Vanadium-doped crystals: gap between filled and empty levels and maximum atomic spin moment

Table below has 6 vanadium-doped crystals. Columns: gap between filled and empty levels and maximum atomic spin moment. All values calculated with rVV10 in the unnamed code.

```
crystal,crystal structure,defect,gap between filled and empty levels (eV),max. spin moment of an atom (μB)
ZrSnS4,P-3m1,"V-doped, cell of 24 atoms",0.000,1.0
Sb2S3,Pnma,"V-doped, cell of 40 atoms",0.309,1.8
SiSe2,Ibam,"V-doped, cell of 36 atoms",0.675,1.0
GeS2,P4_2/nmc,"V-doped, cell of 24 atoms",0.062,0.8
SiS2,CdI2 type,"V-doped, cell of 27 atoms",0.000,0.9
InSe,R3m,"V-doped, cell of 28 atoms",0.000,2.4
```

Checked maximum atomic spin moment against gap between filled and empty levels. No clear relation in this set.